Calculated maximum gap near the Fermi level and change in volume per atom for point defects in crystals that contain arsenic

We calculated the maximum gap near the Fermi level and change in volume per atom of 7 point defects in crystals that contain arsenic. The method was r2SCAN. The program was the unnamed code. The results are collected in the table below.

```
crystal,crystal structure,defect,max. gap near the Fermi level (eV),change in volume (%)
AlGa2As2P,P3m1,"Te-doped, cell of 24 atoms",1.27,2.97
BAs,zinc blende,"Si-doped, cell of 54 atoms",1.31,1.78
AlIn2As3,P3m1,"Se-doped, cell of 48 atoms",0.54,0.88
In7As4P3,R3,"Si-doped, cell of 28 atoms",0.39,0.51
Ga2AsP,Pm,"Ge-doped, cell of 24 atoms",1.08,0.14
In6AsP5,C222,"Ga-doped, cell of 24 atoms",0.89,-1.90
Rb3As5O9,P31m,"Si-doped, cell of 34 atoms",2.33,-2.56
```

We looked for a connection between the change in volume per atom and the maximum gap near the Fermi level. In this table, none is clearly visible. Which crystal has the largest change in volume per atom? The answer is Te-doped AlGa2As2P, with 2.97 %. The smallest change in volume per atom is found for Si-doped Rb3As5O9, with -2.56 %.